# Data on formation energy, Young's modulus and Poisson's ratio for crystals that contain niobium

Using SevenNet at the SevenNet-l3i5 level, we calculated the formation energy, Young's modulus and Poisson's ratio of 19 crystals that contain niobium. The table summarizes the results.

| crystal | formation energy (eV/atom) | Young's modulus (GPa) | Poisson's ratio |
|---|---|---|---|
| NbW2C3 (Cm) | -0.16 | 426.8 | 0.264 |
| Ta2NbV2C5 (Immm) | -0.48 | 399.7 | 0.278 |
| NbV2B6 (R-3m) | -0.70 | 384.1 | 0.283 |
| Ti2NbCN2 (P3m1) | -1.31 | 364.5 | 0.288 |
| Zr3NbN4 (Pm-3m) | -1.52 | 296.7 | 0.304 |
| TaNb2CO2 (Cm) | -1.10 | 256.8 | 0.282 |
| HfNbCo4Mo2Si4 (Pm) | -0.70 | 203.9 | 0.339 |
| LuNbO4 (P2_1) | -3.05 | 202.6 | 0.308 |
| Ta5NbFe7 (R3m) | -0.24 | 195.1 | 0.347 |
| Ba2SrNb3O9 (Cmmm) | -2.76 | 193.9 | 0.308 |
| NbW2Mo2 (Cm) | -0.09 | 168.9 | 0.391 |
| ZrNbPb2O6 (P4/mmm) | -2.15 | 154.2 | 0.331 |
| Nb6InPt (P-4m2) | -0.20 | 123.7 | 0.382 |
| Ti2TaNbAl12 (Pmmm) | -0.41 | 97.2 | 0.369 |
| LiTaNbAgO6 (R3) | -2.21 | 92.1 | 0.330 |
| TiNbAl5Co (P4/mmm) | -0.34 | 85.3 | 0.385 |
| NbVMo (I4mm) | -0.08 | 82.0 | 0.427 |
| NbSe2F (P4/mmm) | -1.08 | 62.2 | 0.362 |
| NbCu3SeS3 (R3m) | -0.59 | 43.4 | 0.294 |

With 426.8 GPa, NbW2C3 shows the highest Young's modulus. NbCu3SeS3 shows the lowest, with 43.4 GPa. In most cases, the Young's modulus is lower where the Poisson's ratio is higher. The trend does not hold for NbW2Mo2 and NbCu3SeS3. Although the Poisson's ratio of NbW2Mo2 is higher (0.391 versus 0.294), its Young's modulus, 168.9 GPa, is higher than that of NbCu3SeS3, 43.4 GPa. The 4 crystals that contain carbon have a mean Young's modulus of 361.9 GPa, the others one of 159.0 GPa.

These results say nothing about the synthesis of the crystals, and several of them exist only as computed structures.